The following table gathers 12 crystals that contain magnesium, together with their maximum zone-centre phonon frequency without LO shift, band gap, minimum optical phonon frequency and formation energy as calculated at the PBE level in VASP 6.6.1.

```
crystal                max. phonon at Γ, no LO shift (cm⁻¹)  band gap (eV)  min. optical phonon at Γ (cm⁻¹)  formation energy (eV/atom)
RbKMg2F6 (Fm-3m)                                      451.8           6.92                            110.5                      -3.271
MgMoPb2O6 (I4/m)                                      753.3           1.52                            -65.4                      -1.829
MgCd2MoO6 (I4/m)                                      807.5           1.83                           -154.3                      -1.698
BaMgS2 (R-3m)                                         256.6           1.96                            102.3                      -1.611
MgTe (wurtzite)                                       254.8           2.37                             39.3                      -0.878
MgMnSe2 (P-3m1)                                       285.7           0.33                             93.5                      -0.797
Y2Mg3As4 (P-43m)                                      302.5           1.32                             70.9                      -0.762
Mg2ZnCdTe4 (Pm)                                       252.1           1.39                             34.7                      -0.656
Mg2CdHgTe4 (Cm)                                       247.6           0.89                             24.5                      -0.586
Li2MgBi (P4/mmm)                                      296.4           0.00                            116.3                      -0.353
Mg4SiGe (R-3m)                                        279.4           0.17                             98.2                      -0.214
LiMgHg (half-Heusler)                                 349.5           0.00                            119.7                      -0.068
```

As a rule, though not without exceptions, the crystals whose formation energy is higher are those whose band gap is smaller. Not every pair follows the trend. Compare MgTe and MgMoPb2O6: the formation energy is -0.878 eV/atom for MgTe and -1.829 eV/atom for MgMoPb2O6, while the band gap is 2.37 eV and 1.52 eV, so here the band gap is larger for the crystal whose formation energy is higher.

A negative number in this table of phonon frequencies does not describe a real vibration with a minus sign but an imaginary frequency, and its presence means the structure would not stay in this form. Whether all of these crystals can be made is not something these calculations reveal, and some exist only on paper.